### Point defects in crystals that contain copper compared by change in volume per atom, density of states near the Fermi level and distance to the site's neighbours

We calculated the change in volume per atom, density of states near the Fermi level and distance to the site's neighbours of 7 point defects in crystals that contain copper with HSE06. The calculations used the unnamed code. The table gives the results.

```
crystal   crystal structure                      defect  change in volume (%)  DOS within 0.4 eV of the Fermi level (states/eV per atom)  mean distance to neighbours (Å)
Cu3AsSe4              I-42m  Bi-doped, cell of 32 atoms                  2.26                                                       0.12                           2.6371
Al2Cu                I4/mcm                      25% Ir                  1.69                                                       0.33                           2.5463
AlCuPt2              P4/mmm  Ag-doped, cell of 32 atoms                  1.30                                                       0.17                           2.7581
Nb2Al3Cu           P6_3/mmc                      25% Pd                  0.84                                                       0.26                           2.5120
CuPt7                 Fm-3m  Au-doped, cell of 32 atoms                  0.55                                                       0.81                           2.7788
TiAlCu2             Heusler                       25% V                  0.19                                                       0.28                           2.6404
CuPSe                  Pnma  Ni-doped, cell of 24 atoms                 -1.78                                                       0.13                           2.2682
```

Bi-doped Cu3AsSe4 has the largest change in volume per atom, 2.26 %. Ni-doped CuPSe has the smallest change in volume per atom, -1.78 %. No clear trend connects the change in volume per atom with the density of states near the Fermi level in this set.